# Crystals of space group Cmcm and their computed volume per atom, density and formation energy

The values of volume per atom, density and formation energy below were calculated, not measured. They cover 11 crystals of space group Cmcm and were obtained with r2SCAN in VASP 6.6.1. The mean atomic mass column is derived from the formula alone.

\begin{tabular}{lrrrr}
\hline
crystal & mean atomic mass (u) & volume per atom (Å³) & density (g/cm³) & formation energy (eV/atom) \\
\hline
SrPtS2O & 72.6 & 19.79 & 6.089 & -1.18 \\
SrPb & 147.4 & 36.56 & 6.695 & -0.73 \\
NaBH4 & 6.3 & 9.58 & 1.093 & -0.37 \\
Re3C & 142.7 & 12.31 & 19.250 & 0.15 \\
CsCuS2 & 65.1 & 35.30 & 3.065 & -0.71 \\
NaHg & 111.8 & 25.05 & 7.412 & -0.27 \\
Ca2AuP & 77.0 & 26.61 & 4.806 & -0.99 \\
Al3NiCuIr & 65.9 & 13.07 & 8.370 & -0.50 \\
NaMgPO3 & 21.0 & 12.64 & 2.765 & -1.77 \\
YbSi & 100.6 & 22.89 & 7.294 & -0.69 \\
NaNbO3 & 32.8 & 11.76 & 4.629 & -2.79 \\
\hline
\end{tabular}

Where the density is higher, the mean atomic mass is usually higher too. Al3NiCuIr and SrPb go against the tendency. The density is higher for Al3NiCuIr, at 8.370 g/cm³ against 6.695 g/cm³. Its mean atomic mass is still lower, at 65.9 u against 147.4 u. Despite its heavier atoms, SrPb has the lower density. Its volume per atom is 36.56 Å³, while that of Al3NiCuIr is 13.07 Å³. The extra volume outweighs the extra mass. Re3C has the highest density in the table, at 19.250 g/cm³. NaBH4 has the lowest, at 1.093 g/cm³.